Density of states near the Fermi level and net spin moment per atom of crystals that contain manganese

The table below has 12 crystals that contain manganese in it. The columns are density of states near the Fermi level and net spin moment per atom. None of it is measured. It all comes from r2SCAN runs in VASP 6.6.1. We didn't relax the structures in this step. They'd been relaxed with PBE before.

```
crystal        structure  DOS within 0.2 eV of the Fermi level (states/eV per atom)  net moment per atom (μB)
GdMn2Ge2          I4/mmm                                                      0.573                      2.78
MnFe5Co4          P4/mmm                                                      0.400                      2.44
Mn6GaPbC2         P4/mmm                                                      0.583                      1.82
Gd2MnAlO6            R-3                                                      0.357                      1.80
Mn2Ni2N             Cmmm                                                      0.485                      1.61
Mn3Al3Rh2          P-6m2                                                      0.256                      1.50
MnNiAs      half-Heusler                                                      0.299                      1.34
MnCo2RuPb2         P-3m1                                                      0.457                      1.05
LaMnSi2             Cmcm                                                      0.539                      0.77
Sr2MnCoO6          Fm-3m                                                      0.450                      0.75
La2MnFeO6          Fm-3m                                                      0.266                      0.70
Ti2MnRu           P4/mmm                                                      0.498                      0.14
```

Which crystal has the largest net spin moment per atom? That's GdMn2Ge2, at 2.78 μB. The smallest belongs to Ti2MnRu, at 0.14 μB. Sort by the density of states near the Fermi level and look at the net spin moment per atom. It jumps around. No clear relation.